Fermi velocity, formation energy and mean nearest-neighbour distance of crystals with the half-Heusler structure

The table lists Fermi velocity, formation energy and mean nearest-neighbour distance for 6 crystals with the half-Heusler structure. All values are calculated with TM in VASP.

| crystal | mean Fermi velocity (×10⁵ m/s) | formation energy (eV/atom) | mean nearest-neighbour distance (Å) |
|---|---|---|---|
| PdPtSi | 6.19 | −0.67 | 2.4538 |
| LiMgSb | 5.77 | −0.37 | 2.7144 |
| InNiBi | 7.52 | −0.05 | 2.7410 |
| CoPtSi | 6.25 | −0.52 | 2.3592 |
| PtRhSi | 9.00 | −0.80 | 2.4278 |
| InNiSb | 7.19 | −0.20 | 2.6686 |

- Where mean nearest-neighbour distance is larger, formation energy is mostly higher as well.
- Against the trend, PdPtSi has a larger mean nearest-neighbour distance than CoPtSi, 2.4538 Å against 2.3592 Å, while its formation energy of −0.67 eV/atom is lower than the −0.52 eV/atom of CoPtSi.
- Mean nearest-neighbour distance ranges from 2.3592 Å for CoPtSi to 2.7410 Å for InNiBi.